### Calculated Fermi velocities of crystals of space group R-3m

The Fermi velocities of 12 crystals of space group R-3m were obtained from AM05 calculations performed with Elk and are collected in the table. Structural relaxation had been performed with PBE before the calculations reported here. The column for the mean atomic mass is given by the formula and does not depend on the calculations.

| crystal | mean Fermi velocity (×10⁵ m/s) | mean atomic mass (u) |
|---|---|---|
| TlCuO2 | 1.8 | 75 |
| TiCu | 3.2 | 56 |
| TaV | 3.6 | 116 |
| AlPb | 12.4 | 117 |
| AlCd | 14.3 | 70 |
| AlGa | 13.9 | 48 |
| MgAl | 11.9 | 26 |
| NiRu | 3.5 | 80 |
| WMo | 6.6 | 140 |
| AlCu | 9.3 | 45 |
| IrRu | 6.8 | 147 |
| ZrHfC2 | 5.8 | 73 |

The Fermi velocity ranges from 1.8 ×10⁵ m/s for TlCuO2 to 14.3 ×10⁵ m/s for AlCd. No systematic dependence of the Fermi velocity on the mean atomic mass can be discerned from these data.